### Density and lattice parameter a of crystals of space group P4/mmm that contain gold

Calculations with WC in Quantum ESPRESSO provide the density and lattice parameter a of 6 crystals of space group P4/mmm that contain gold, which are given in the table below.

| crystal | density (g/cm³) | a (Å) |
|---|---|---|
| AuPd2Sn | 13.184 | 4.0120 |
| NiAu | 15.424 | 2.8401 |
| CuAu | 15.151 | 2.7923 |
| AuPd | 15.894 | 2.8248 |
| AgAu | 14.988 | 2.8607 |
| AlInAu6 | 15.867 | 4.1142 |

- The lattice parameter a ranges from 2.7923 Å for CuAu to 4.1142 Å for AlInAu6.
- Sorting the crystals by density gives no recognizable order in the lattice parameter a.
- AuPd and AlInAu6 have nearly the same density (15.894 g/cm³ and 15.867 g/cm³) but clearly different lattice parameters a: 2.8248 Å and 4.1142 Å.